Crystals of space group Cm that contain tin: volume per atom and density

Using WC in SIESTA 5.4.2, we calculated the volume per atom and density of 9 crystals of space group Cm that contain tin, and the results are listed below. The mean atomic mass is not a calculated result. It follows directly from the formula.

```
crystal,volume per atom (Å³),mean atomic mass (u),density (g/cm³)
GeSn4Pb7,38.20,166,7.238
Sn2Sb2Se5,28.26,97,5.718
Ni3AgSn2Sb,17.13,92,8.905
SiGe4Sn3,27.25,84,5.139
SiGe2Sn,25.08,73,4.834
Si7GeSn4,25.11,62,4.100
Si5Ge6Sn,22.83,58,4.212
Si3Ge2SnC2,16.26,47,4.752
Si4Sn,22.81,46,3.365
```

In most cases, the crystals with a larger volume per atom also show a higher mean atomic mass. Counterexample: Si7GeSn4, volume per atom 25.11 Å³, mean atomic mass 62 u, against Ni3AgSn2Sb, volume per atom 17.13 Å³, mean atomic mass 92 u. The volume per atom is larger for Si7GeSn4, the mean atomic mass lower. The largest volume per atom in the table belongs to GeSn4Pb7 (38.20 Å³). The smallest volume per atom belongs to Si3Ge2SnC2 (16.26 Å³).